This table holds calculated formation energy, minimum direct gap and mean nearest-neighbour distance for 13 crystals of space group Cmcm. I ran the calculations in the unnamed code at the r2SCAN level. The mean atomic mass is listed for reference and follows from the formula alone.

```
crystal  mean atomic mass (u)  formation energy (eV/atom)  minimum direct gap (eV)  mean nearest-neighbour distance (Å)
CaSeO4                   30.5                       −1.81                    5.063                                 1.76
SrMgO2                   36.0                       −2.86                    4.382                                 2.12
SrO2                     39.9                       −2.04                    3.352                                 1.83
CaTeO4                   38.6                       −1.79                    3.254                                 1.90
SrSnO3                   50.9                       −2.42                    3.145                                 2.17
Ba2SrO3                  68.4                       −2.78                    3.120                                 2.63
BaZnSO                   62.7                       −2.06                    2.973                                 2.28
SrZnO2                   46.2                       −2.32                    2.705                                 2.12
KAuS                     89.4                       −0.89                    2.640                                 2.62
Cs2PbO3                  86.8                       −1.36                    2.060                                 2.40
CaNiO2                   32.7                       −2.07                    0.963                                 1.99
CaCo2O4                  31.7                       −1.80                    0.956                                 1.96
VBiSe4                   96.0                       −0.43                    0.740                                 2.34
```

Of the crystals listed, Ba2SrO3 has the largest mean nearest-neighbour distance (2.63 Å) and CaSeO4 the smallest mean nearest-neighbour distance (1.76 Å). In most pairs of crystals, the one with the larger mean nearest-neighbour distance also has the higher mean atomic mass. I note Ba2SrO3 and VBiSe4 as one departure from the rule. The mean nearest-neighbour distance of Ba2SrO3 (2.63 Å) is larger than that of VBiSe4 (2.34 Å), and still its mean atomic mass, 68.4 u, is lower than 96.0 u.